### Computed values of elastic constant C11, elastic constant C12 and volume per atom for crystals that contain tungsten

The table lists the elastic constant C11, elastic constant C12 and volume per atom of 14 crystals that contain tungsten, calculated with PET-OMat-S in UPET 0.3.1.

\begin{tabular}{lrrrr}
\hline
crystal & structure & C11 (GPa) & C12 (GPa) & volume per atom (Å³) \\
\hline
TiCo6W & P4/mmm & 411.13 & 60 & 11.48 \\
Al10CoW & R-3 & 186.76 & 65 & 15.14 \\
HfAl2W3C2 & P3m1 & 306.91 & 106 & 14.14 \\
Ru3WSi2 & P4/mmm & 483.89 & 124 & 13.36 \\
TiTa2Co8W & P3m1 & 374.28 & 138 & 12.36 \\
VWSi & I4mm & 304.46 & 153 & 14.07 \\
HfTi2W3N6 & P3m1 & 507.17 & 175 & 10.34 \\
ZrTiWN3 & P3m1 & 412.60 & 190 & 10.63 \\
W3Mo4 & R3m & 342.99 & 192 & 16.42 \\
Cr7W6 & R-3m & 351.87 & 197 & 13.77 \\
ZrW2N3 & P-3m1 & 405.31 & 198 & 10.87 \\
V6WN7 & R-3 & 424.80 & 202 & 9.02 \\
PdPtW6 & P4/mmm & 314.13 & 225 & 15.86 \\
WC & zinc blende & 280.36 & 249 & 12.99 \\
\hline
\end{tabular}

Crystals with a larger volume per atom tend to have a lower elastic constant C11, though not without exception. Ru3WSi2 and ZrW2N3 depart from this pattern. The volume per atom is larger for Ru3WSi2 (13.36 Å³) than for ZrW2N3 (10.87 Å³), yet the elastic constant C11 of Ru3WSi2, at 483.89 GPa, is higher than the 405.31 GPa found for ZrW2N3. The mean volume per atom is 10.21 Å³ for the 4 crystals that contain nitrogen and 13.96 Å³ for the others. No crystal here exceeds W3Mo4 in volume per atom, and none falls below V6WN7.